For 6 crystals that contain strontium, effective hole mass and band gap were computed with r2SCAN, using the unnamed plane-wave code, and are collected below. No relaxation was part of these runs. The structures had already been relaxed with PBE. For reference, the mean atomic mass is read off the formula rather than calculated.

| crystal | hole mass (mₑ) | band gap (eV) | mean atomic mass (u) |
|---|---|---|---|
| Sr2ZrSnO6 (P4/mmm) | 1.42 | 3.060 | 48.12 |
| Sr2ZrTiO6 (P4/mmm) | 1.40 | 2.177 | 41.03 |
| SrAg4PbO4 (C2) | 1.39 | 2.116 | 79.03 |
| Sr2TaSbO6 (I4/m) | 0.37 | 2.079 | 57.39 |
| SrTi2SnO6 (R32) | 0.95 | 1.491 | 39.81 |
| SrSc4PbO8 (Amm2) | 1.75 | 2.837 | 43.05 |

There is a general tendency for a larger band gap to come with a larger effective hole mass. Not every pair follows the tendency. The band gap of Sr2ZrSnO6 is larger than that of SrSc4PbO8 (3.060 eV versus 2.837 eV), while its effective hole mass of 1.42 mₑ is smaller than the 1.75 mₑ of SrSc4PbO8. Similar band gap does not mean similar effective hole mass here. SrAg4PbO4 (2.116 eV) and Sr2TaSbO6 (2.079 eV) reach 1.39 mₑ and 0.37 mₑ respectively.